Formation energy, density and lattice parameter a of crystals of space group P-6m2 that contain mercury

For 9 crystals of space group P-6m2 that contain mercury, the formation energy, density and lattice parameter a below were computed with PBE using Quantum ESPRESSO 7.5.

```
crystal	formation energy (eV/atom)	density (g/cm³)	a (Å)
MgTaHg6	0.24	13.62	6.3950
MgHfHg6	0.01	13.13	6.4769
MgZrHg6	-0.05	12.24	6.4873
MgTiHg6	0.03	12.21	6.4615
MgVHg6	0.15	12.09	6.2879
Ni2HgPb	0.08	11.81	5.3265
CdNi6Hg2Pb3	0.06	11.19	5.3127
Cd2Ni6HgPb3	0.05	10.55	5.3052
HgSbTe2	0.09	6.27	5.1561
```

Broadly, density and lattice parameter a rise together, so a higher density usually means a larger lattice parameter a. The trend fails for MgTaHg6 against MgZrHg6. With the higher density (13.62 g/cm³ against 12.24 g/cm³), MgTaHg6 has the smaller lattice parameter a (6.3950 Å against 6.4873 Å). The lattice parameter a shows no steady trend down the group: MgTiHg6 6.4615 Å, MgZrHg6 6.4873 Å, MgHfHg6 6.4769 Å. Averaged over the 5 crystals that contain magnesium, the lattice parameter a is 6.4217 Å, against 5.2751 Å for the remainder.